Table of band gap and net spin moment per atom for crystals that contain copper

This table lists the band gap and net spin moment per atom of 8 crystals that contain copper, as calculated with PBEsol+U in VASP 6.6.1. Structures used here come from an earlier relaxation with PBEsol. No calculation is involved in the mean atomic mass, which is taken from the formula.

| crystal | band gap (eV) | net moment per atom (μB) | mean atomic mass (u) |
|---|---|---|---|
| CoCuF8 (C2) | 0.35 | 0.40 | 27.4 |
| Li2Cu2TeO6 (C2/m) | 2.46 | 0.00 | 33.1 |
| Na2Cu2TeO6 (C2/m) | 2.44 | 0.00 | 36.1 |
| CuIrF8 (Imm2) | 0.00 | 0.24 | 40.8 |
| Cu2Ag2TeO6 (C2/m) | 0.89 | 0.00 | 51.5 |
| CdCu2SnO4 (P-3m1) | 0.00 | 0.08 | 52.8 |
| Mg2CuHg3O6 (C2/m) | 1.16 | 0.08 | 67.5 |
| ErYCu2 (Heusler) | 0.00 | 0.76 | 95.8 |

Of the crystals in the table, 5 contain oxygen. Their mean net spin moment per atom is 0.03 μB, while the remaining ones average 0.47 μB. Crystals with a larger band gap mostly have a smaller net spin moment per atom. Not every pair follows this. For CoCuF8, the band gap is larger than for CdCu2SnO4 (0.35 eV against 0.00 eV), but the net spin moment per atom is larger (0.40 μB against 0.08 μB).